**Results for films with (11-20) faces: density of states near the Fermi level, work function and surface energy**

We consider 17 films with (11-20) faces. Their density of states near the Fermi level, work function and surface energy were computed in VASP at the PBEsol level and are listed below.

```
crystal            crystal structure    film  DOS within 0.2 eV of the Fermi level (states/eV per atom)  work function (eV)  surface energy (J/m²)
CoRh(11-20)                  WC type   9.2 Å                                                      1.398                4.60                  2.722
LuZrHf2(11-20)                 P-6m2   6.4 Å                                                      1.227                3.19                  1.718
TiRh(11-20)                     R-3m   8.8 Å                                                      1.077                3.94                  2.007
SrAlGa(11-20)                  P-6m2   6.6 Å                                                      1.052                3.54                  1.050
FeCu(11-20)                     R-3m   4.9 Å                                                      0.904                4.32                  2.248
LaGa2(11-20)                  P6/mmm  10.7 Å                                                      0.878                3.89                  1.377
Re(11-20)                        hcp  11.0 Å                                                      0.825                4.56                  3.485
PdSb(11-20)                NiAs type  12.3 Å                                                      0.488                4.71                  0.905
Si3C(11-20)                     P3m1   5.0 Å                                                      0.436                5.18                  1.049
Ti2CN(11-20)                    R-3m   9.0 Å                                                      0.435                3.72                  3.501
Na2MnN2(11-20)                 P-3m1   4.5 Å                                                      0.432                2.07                  0.195
Li4Ag2PbBi(11-20)                R3m   4.7 Å                                                      0.370                3.75                  0.598
NaMoO2(11-20)                   R-3m   8.5 Å                                                      0.368                2.44                  1.241
ZrTi2CN2(11-20)                 P3m1   4.6 Å                                                      0.364                3.46                  3.188
NaCu4S4(11-20)                 P-3m1   5.6 Å                                                      0.324                4.67                  0.488
HfNbCN(11-20)                  P-6m2   7.4 Å                                                      0.303                3.18                  1.853
TaSi3C4(11-20)                  P3m1   7.8 Å                                                      0.166                4.30                  2.389
```

The table gives no sign of a clear link between the density of states near the Fermi level and the work function. The density of states near the Fermi level spans a range from 0.166 states/eV per atom for TaSi3C4(11-20) to 1.398 states/eV per atom for CoRh(11-20). Of the crystals listed, 5 contain carbon. Their mean density of states near the Fermi level is 0.341 states/eV per atom. The mean for the remainder is 0.779 states/eV per atom.